Calculated work function and surface energy for films that contain tantalum

For 13 films that contain tantalum, we calculated the work function and surface energy with PBEsol in VASP 6.6.1, and the results are gathered in the table below.

```
crystal         crystal structure    film  work function (eV)  surface energy (J/m²)
Ta2NbTe6(010)                C2/m   5.4 Å                5.11                    0.7
Ta4VC5(010)                  Immm   8.8 Å                3.74                    1.7
TiTaNbC3(110)                I4mm   6.6 Å                3.63                    1.7
TaNbAs4(010)                   Cm   6.7 Å                4.60                    1.8
ZrTa(010)                    Cmmm   7.2 Å                4.35                    1.8
Hf2TaC3(100)                 C2/m  20.4 Å                3.79                    1.8
Ta3Si2Ge4(001)                 C2  20.0 Å                4.37                    2.3
HfTa3(010)                   Cmmm   4.7 Å                4.58                    2.3
ScTaRu2(110)              Heusler  11.1 Å                4.33                    2.6
TaNb3N4(11-20)              P-6m2   4.4 Å                4.09                    2.8
Ta3Ga2(100)                P4/mbm   6.9 Å                4.40                    2.9
TaNbC2(100)                  C2/m  11.0 Å                4.07                    3.5
TaWC(11-20)                  P3m1   6.1 Å                4.07                    3.8
```

The surface energy does not follow the work function in any clear way across this table. The highest surface energy in the table belongs to TaWC(11-20) (3.8 J/m²). The lowest surface energy belongs to Ta2NbTe6(010) (0.7 J/m²).